The table below collects the band gap and refractive index of 15 crystals with the rutile structure, all of which were calculated with PBE in VASP.

```
crystal  band gap (eV)  long-wavelength refractive index
CaF2              6.73                               1.4
TiO2              1.82                               2.8
SrCl2             5.26                               1.6
HfO2              3.90                               2.2
PbI2              2.07                               2.5
MgCl2             4.51                               1.7
MgH2              3.72                               2.0
CaCl2             5.34                               1.7
CdF2              2.88                               1.6
MgF2              6.85                               1.4
ZnF2              3.46                               1.6
ZnCl2             2.98                               1.9
BeF2              8.70                               1.5
PbBr2             2.59                               2.2
PbCl2             3.11                               2.0
```

- Within this set, BeF2 has the largest band gap, at 8.70 eV, whereas TiO2 has the smallest band gap, at 1.82 eV.
- The band gap and the refractive index tend to run in opposite directions here: a larger band gap usually goes together with a lower refractive index.
- An exception can be seen in HfO2 compared with CdF2, since HfO2 has a larger band gap (3.90 eV as opposed to 2.88 eV) but a higher refractive index (2.2 as opposed to 1.6).
- Averaging the band gap separately gives 5.72 eV for the 5 crystals that contain fluorine and 3.53 eV for the rest of the table.